This table gives calculated values of the bulk modulus, longitudinal speed of sound and volume per atom for 14 crystals that contain chromium. The calculations used PET-OMat-S and were carried out in UPET. Unlike the other quantities, the mean atomic mass is determined by the formula alone and was not calculated.

| crystal | mean atomic mass (u) | bulk modulus (GPa) | longitudinal speed of sound (km/s) | volume per atom (Å³) |
|---|---|---|---|---|
| Ti2CrSiC4 (P3m1) | 28.0 | 169 | 8.113 | 11.93 |
| CrCoTe4 (P2_1/c) | 103.6 | 80 | 4.465 | 22.24 |
| Hf4TiCrN6 (Cmmm) | 74.8 | 245 | 6.215 | 11.05 |
| CrNiAs2 (P-3m1) | 65.1 | 107 | 4.910 | 15.05 |
| MnCrB8 (C2/m) | 19.3 | 269 | 11.402 | 7.34 |
| CrFe10W (Cm) | 66.2 | 132 | 5.084 | 10.99 |
| Ti4CrWN6 (C2/m) | 42.6 | 259 | 7.463 | 9.56 |
| Cr6C5 (C2/m) | 33.8 | 206 | 8.073 | 9.28 |
| TiTaCrN3 (P-3m1) | 53.8 | 247 | 6.606 | 9.71 |
| Cr2CoPd (P4/mmm) | 67.3 | 185 | 6.025 | 12.15 |
| TiCrSe2 (P-3m1) | 64.5 | 72 | 4.725 | 17.94 |
| HfCrC (P3m1) | 80.8 | 154 | 4.815 | 12.98 |
| NbVCrN3 (P-62m) | 39.6 | 273 | 8.261 | 10.07 |
| TaCrO4 (Cmmm) | 49.5 | 205 | 6.677 | 11.29 |

Crystals with a larger volume per atom generally have a lower bulk modulus, although the relation is not strict. Cr2CoPd and CrFe10W do not follow the tendency. The volume per atom is 12.15 Å³ for Cr2CoPd and 10.99 Å³ for CrFe10W, so larger for Cr2CoPd, while the bulk modulus of Cr2CoPd (185 GPa) is higher than that of CrFe10W (132 GPa). With volumes per atom of 11.05 Å³ and 10.99 Å³, Hf4TiCrN6 and CrFe10W are nearly alike in this respect. Their bulk moduli, however, are 245 GPa and 132 GPa respectively. The 4 crystals that contain nitrogen have a mean bulk modulus of 256 GPa, while the remaining crystals have a mean of 158 GPa. The values of the bulk modulus span the interval between 72 GPa, found for TiCrSe2, and 273 GPa, found for NbVCrN3.